### Computed ionisation energy, minimum direct gap and electron affinity of films with (11-20) faces

The ionisation energy, minimum direct gap and electron affinity shown here for 16 films with (11-20) faces come from r2SCAN calculations run in GPAW. The crystal structures had been relaxed with PBEsol before these calculations.

\begin{tabular}{lrrrrr}
\hline
crystal & crystal structure & film & ionisation energy (eV) & minimum direct gap (eV) & electron affinity (eV) \\
\hline
PtTeSe(11-20) & P3m1 & 3.9 Å & 4.488 & 1.0 & 4.00 \\
Ge(11-20) & P6\_3/mmc & 10.0 Å, H-capped & 4.640 & 1.5 & 3.24 \\
SiGe(11-20) & wurtzite & 7.8 Å, H-capped & 4.941 & 2.4 & 2.98 \\
Al2GaSb3(11-20) & – & 9 Å, Sb at the surface & 4.994 & 1.3 & 4.09 \\
CdPbTe2(11-20) & R-3m & 4.4 Å & 5.064 & 1.7 & 3.75 \\
Si2Ge5C(11-20) & P3m1 & 7.5 Å & 5.096 & 0.8 & 4.53 \\
Si5Sn(11-20) & P3m1 & 4.0 Å, H-capped & 5.217 & 2.3 & 2.90 \\
GaInBP3(11-20) & P3m1 & 7.5 Å & 5.305 & 1.3 & 4.20 \\
Ga2InAs2P(11-20) & P3m1 & 6.1 Å & 5.362 & 0.9 & 4.73 \\
GaAlAs2(11-20) & R3m & 8.0 Å & 5.465 & 1.8 & 4.11 \\
GaInP2(11-20) & R3m & 8.0 Å & 5.559 & 2.0 & 3.97 \\
ZnCd2Te2Se(11-20) & P3m1 & 8.8 Å & 5.615 & 1.9 & 3.76 \\
Al2GaAs2P(11-20) & P3m1 & 7.9 Å & 5.626 & 1.7 & 4.19 \\
LiScS2(11-20) & P-6m2 & 4.3 Å & 5.775 & 2.5 & 3.35 \\
Al2GaP3(11-20) & P3m1 & 7.7 Å & 5.925 & 1.8 & 4.29 \\
Li2In2TeS3(11-20) & – & 8 Å, Te at the surface & 6.096 & 2.3 & 3.80 \\
\hline
\end{tabular}

With 4.73 eV, Ga2InAs2P(11-20) has the largest electron affinity listed, while Si5Sn(11-20) has the smallest at 2.90 eV. As a rule, a larger electron affinity goes with a smaller minimum direct gap in this table, though not in every case. Against the tendency, GaInP2(11-20) has a larger electron affinity than Ge(11-20) (3.97 eV against 3.24 eV) and still a minimum direct gap that is larger, 2.0 eV against 1.5 eV. The comparison of Al2GaP3(11-20) with PtTeSe(11-20) gives one more exception. Here Al2GaP3(11-20) shows the larger electron affinity, 4.29 eV against 4.00 eV, whereas its minimum direct gap of 1.8 eV is larger than the value of 1.0 eV for PtTeSe(11-20). Electron affinity averages 4.23 eV among the 7 crystals that contain gallium and 3.59 eV among the others. With almost equal electron affinity (4.00 eV for PtTeSe(11-20), 3.97 eV for GaInP2(11-20)), the two still differ clearly in minimum direct gap: 1.0 eV and 2.0 eV.